## Computed density and mean nearest-neighbour distance for crystals that contain scandium

Below are density and mean nearest-neighbour distance for 16 crystals that contain scandium. All numbers come from our own PET-OMAD-S calculations in UPET 0.3.1.

```
crystal     structure  density (g/cm³)  mean nearest-neighbour distance (Å)
ScTaCdAs         Pmmn             8.59                                2.602
ScHfCo4Si4       Cmmm             7.25                                2.345
Sc3GaIn3N7        R3m             6.67                                2.240
Sc2Ni2Sn       P4/mbm             6.59                                2.602
Sc2GaInN4       I-4m2             6.13                                2.158
ScInCu2O4        C2/m             5.55                                1.899
Sc2Ga5InN8      P-42m             5.50                                1.990
Sc3InN          Pm-3m             5.09                                2.390
Sc4Se3N         Pm-3m             5.07                                2.602
Sc2GaN3            Cm             4.47                                2.024
ScAl2Ga2N5        R3m             4.43                                1.932
Sc3Al2N5         R-3m             4.30                                2.142
Sc2ZrS2N2       P-6m2             3.92                                2.338
Sc2ZnS4        spinel             3.35                                2.395
Rb2ScTlCl6      Fm-3m             3.26                                2.794
RbScH4          I-4m2             2.37                                2.106
```

For this set, knowing the density tells us little about the mean nearest-neighbour distance. Rb2ScTlCl6 has the largest mean nearest-neighbour distance in the table, at 2.794 Å, and ScInCu2O4 the smallest, at 1.899 Å.